Calculated distance to the site's neighbours and change in volume per atom of point defects in crystals that contain platinum

The distance to the site's neighbours and change in volume per atom of 15 point defects in crystals that contain platinum were computed at the SevenNet-0 level with SevenNet. The table below gives the results.

\begin{tabular}{lrrrr}
\hline
crystal & crystal structure & defect & mean distance to neighbours (Å) & change in volume (\%) \\
\hline
CoPtSi4 & P4/mmm & Cu-doped, cell of 24 atoms & 2.42 & 1.4 \\
PtIrSi2 & P2\_1/m & As-doped, cell of 32 atoms & 2.65 & 1.0 \\
Ni6Pt & R-3m & 16.7\% Pd & 2.65 & 5.2 \\
Fe2Ni2PdPt3 & Cmmm & 12.5\% Co & 2.68 & -0.2 \\
Hg4Pt & Im-3m & 5\% Mg & 2.71 & -0.9 \\
Al4CoNiPt2 & Amm2 & 25\% Cu, +1.5\% biaxial strain in the (001) plane & 2.75 & -0.9 \\
LiSc2Pt & Heusler & Ti-doped, cell of 32 atoms & 2.76 & -0.9 \\
MnPt & P4/mmm & Fe-doped, cell of 32 atoms & 2.76 & -1.4 \\
Fe2Pd3Pt3 & P4mm & 25\% Cu & 2.76 & 0.1 \\
Pt5Rh3 & I4/mmm & Zn-doped, cell of 32 atoms & 2.76 & -0.3 \\
PdPtSi2 & Pmc2\_1 & Au-doped, cell of 32 atoms & 2.78 & 0.8 \\
TaPt3 & Pmmn & 8.33\% Zn & 2.81 & -0.2 \\
PtGe2 & Pnnm & Bi-doped, cell of 24 atoms & 2.83 & 2.9 \\
V3Pt & Pm-3n & 8.33\% Hf & 2.86 & 4.1 \\
Al3Pt2 & P-3m1 & Cd-doped, −0.8\% biaxial strain in the (0001) plane, cell of 45 atoms & 2.92 & 1.0 \\
\hline
\end{tabular}

Across the table, the change in volume per atom ranged from -1.4 % for Fe-doped MnPt to 5.2 % for Ni6Pt with 16.7% Pd. No clear relation between the change in volume per atom and the distance to the site's neighbours appeared in this table.